Survey of crystals that contain silicon with respect to net spin moment per atom outside the frozen 4f shells and volume per atom

The following table contains 7 crystals that contain silicon. For each, the net spin moment per atom outside the frozen 4f shells and volume per atom were computed with PBE in VASP 6.6.1.

| crystal | structure | net moment per atom, without frozen 4f (μB) | volume per atom (Å³) |
|---|---|---|---|
| Sm3Mn2SiGe | Pbcm | 0.7 | 21.47 |
| Nd2Mn2SiS8 | Cmcm | 0.6 | 20.91 |
| Tm3FeCo2Si6 | Immm | 0.0 | 15.37 |
| HoNi2SiGe | P4/nmm | 0.0 | 15.29 |
| Er6Fe16Si7 | Fm-3m | 0.3 | 13.84 |
| HoCo2SiB | Cmcm | 0.0 | 13.38 |
| TbCo6Si6 | P6/mmm | 0.0 | 12.43 |

A larger net spin moment per atom outside the frozen 4f shells mostly goes together with a larger volume per atom in this table. Not every pair follows the trend, however. Er6Fe16Si7 has a larger net spin moment per atom outside the frozen 4f shells than Tm3FeCo2Si6, with 0.3 μB compared with 0.0 μB, but its volume per atom of 13.84 Å³ is smaller than the 15.37 Å³ of Tm3FeCo2Si6.

With PBE, calculated volumes are typically a little above the measured values, and densities correspondingly a little below them.